## Calculated minimum optical phonon frequency and volume per atom for crystals of two elements

The 13 crystals of two elements in this table are compared by minimum optical phonon frequency and volume per atom. The calculations used PET-OMAD-S+D3(BJ) and were run in UPET.

| crystal | structure | min. optical phonon at Γ (cm⁻¹) | volume per atom (Å³) |
|---|---|---|---|
| SnC7 | P-43m | 312.28 | 7.86 |
| BaB6 | Pm-3m | 240.75 | 10.71 |
| Si3N4 | P6_3/m | 169.89 | 10.35 |
| BeO | P4_2/mnm | 151.61 | 7.03 |
| SnO2 | I4_1/amd | 143.76 | 13.54 |
| ZrO2 | I4_1/amd | 115.00 | 13.98 |
| PbO2 | Pbcn | 71.77 | 13.47 |
| SrC2 | C2/c | 68.77 | 18.05 |
| InAs | wurtzite | 36.35 | 27.37 |
| InBr | Cmcm | 25.21 | 28.58 |
| MgF2 | rutile | -47.49 | 10.80 |
| SnSe2 | rutile | -69.89 | 26.39 |
| SnS2 | rutile | -72.59 | 22.50 |

As a rule, a higher minimum optical phonon frequency goes with a smaller volume per atom, though not in every case. Compare ZrO2 (minimum optical phonon frequency 115.00 cm⁻¹, volume per atom 13.98 Å³) with MgF2 (minimum optical phonon frequency -47.49 cm⁻¹, volume per atom 10.80 Å³). The minimum optical phonon frequency is higher for ZrO2, but the volume per atom is larger, contrary to the tendency. No crystal in the table exceeds the minimum optical phonon frequency of SnC7, which is 312.28 cm⁻¹, and none falls below that of SnS2, which is -72.59 cm⁻¹.

A negative value in the phonon table is an imaginary frequency. It follows that the structure is not stable in the form considered.